Crystals that contain platinum and their calculated density of states near the Fermi level and net spin moment per atom

For 10 crystals that contain platinum, the density of states near the Fermi level and net spin moment per atom were obtained from WC calculations in FLEUR MaX-R8.1 and are collected in the following table. The crystal structures had been relaxed beforehand with PBE. The values of the mean atomic mass follow from the formula of each crystal and are not computed quantities. These calculations do not reveal whether each of the crystals can be produced. Several of them have so far been described only on paper.

| crystal | mean atomic mass (u) | DOS within 0.2 eV of the Fermi level (states/eV per atom) | net moment per atom (μB) |
|---|---|---|---|
| Ni4PdPt (R-3m) | 89 | 1.8 | 0.31 |
| Ni7Pt (Fm-3m) | 76 | 1.6 | 0.61 |
| Ti6PdPt (P4/mmm) | 74 | 1.6 | 0.16 |
| NiPdPt2 (Pmmm) | 139 | 1.6 | 0.40 |
| MnCoNiPt (P4mm) | 92 | 1.4 | 1.22 |
| MnFeNiPt (Pmmm) | 91 | 1.1 | 1.75 |
| CrFeNiPt (P4mm) | 90 | 1.0 | 0.87 |
| FeNiPtW (P4mm) | 123 | 0.8 | 0.82 |
| MnFe3CoPt3 (P-4m2) | 108 | 0.7 | 1.85 |
| Fe3Pt2 (P4/mmm) | 112 | 0.7 | 1.83 |

- The 5 crystals that contain iron have a mean density of states near the Fermi level of 0.9 states/eV per atom, compared with 1.6 states/eV per atom for the others.
- A tendency for the net spin moment per atom to be smaller in crystals whose density of states near the Fermi level is higher can be seen in the table.
- Contrary to this tendency, MnCoNiPt has a higher density of states near the Fermi level than FeNiPtW (1.4 states/eV per atom against 0.8 states/eV per atom), while its net spin moment per atom is larger (1.22 μB against 0.82 μB).